**Crystals of space group P-4m2: calculated mean nearest-neighbour distance and minimum direct gap**

The table lists the mean nearest-neighbour distance and minimum direct gap of 11 crystals of space group P-4m2, calculated at the SCAN level with VASP. The mean atomic mass requires no calculation and is obtained from the chemical formula.

| crystal | mean nearest-neighbour distance (Å) | mean atomic mass (u) | minimum direct gap (eV) |
|---|---|---|---|
| AlB3N4 | 1.6241 | 14.4 | 4.0 |
| GaAlN2 | 1.9024 | 31.2 | 3.3 |
| HfSnO4 | 2.0238 | 60.2 | 2.8 |
| GaBAs2 | 2.2115 | 57.6 | 0.9 |
| Be2TeSe | 2.3101 | 56.1 | 2.2 |
| GaAlP2 | 2.3631 | 39.7 | 2.0 |
| MgZnS2 | 2.3656 | 38.5 | 3.2 |
| AlIn5P6 | 2.5060 | 65.6 | 1.3 |
| Mg2TeSe | 2.6418 | 63.8 | 2.5 |
| AlGaIn2Sb4 | 2.7145 | 101.7 | 0.1 |
| NaZnCuTe2 | 2.7282 | 81.4 | 0.7 |

The data indicate an inverse tendency: where the mean atomic mass is higher, the minimum direct gap is mostly smaller. One departure from the trend concerns HfSnO4 and GaAlP2: the mean atomic mass of HfSnO4 is higher (60.2 u versus 39.7 u), yet its minimum direct gap (2.8 eV) is larger than that of GaAlP2 (2.0 eV). Of all entries, AlB3N4 shows the largest minimum direct gap, 4.0 eV, whereas the minimum direct gap of AlGaIn2Sb4, 0.1 eV, is the smallest.